## Calculation of formation energy and effective hole mass for crystals that contain gallium

The table lists the formation energy and effective hole mass of 11 crystals that contain gallium, as calculated at the PBE+D3(BJ) level with the unnamed plane-wave code.

```
crystal         structure  formation energy (eV/atom)  hole mass (mₑ)
Ga3SeS2              C2/m                       -0.67            0.33
GaIn3Se4             P3m1                       -0.48            0.12
Al5GaIn6Se6S6        P31m                       -0.62            0.35
Ga4TeSe3             P3m1                       -0.48            0.15
Al3GaTe2Se2          P3m1                       -0.45            0.31
GaS              P6_3/mmc                       -0.74            0.41
Al6Ga2Te2Se3S3       P3m1                       -0.59            0.32
Ga9In3TeSe2S9        P31m                       -0.61            0.35
Ga2In2Se3S           P3m1                       -0.52            0.18
GaIn3Se3S              Pm                       -0.52            0.16
Al3Ga5Te2Se3S3       P3m1                       -0.57            0.30
```

Among the crystals listed, the effective hole mass is largest for GaS, at 0.41 mₑ, and smallest for GaIn3Se4, at 0.12 mₑ. Crystals with a higher formation energy tend to have a smaller effective hole mass. Not every pair fits. For Al3GaTe2Se2 the formation energy is -0.45 eV/atom and the effective hole mass is 0.31 mₑ. For GaIn3Se3S they are -0.52 eV/atom and 0.16 mₑ. The effective hole mass of Al3GaTe2Se2 is larger, although its formation energy is higher. The 8 crystals that contain sulfur have a mean effective hole mass of 0.30 mₑ, while the mean for the others is 0.19 mₑ.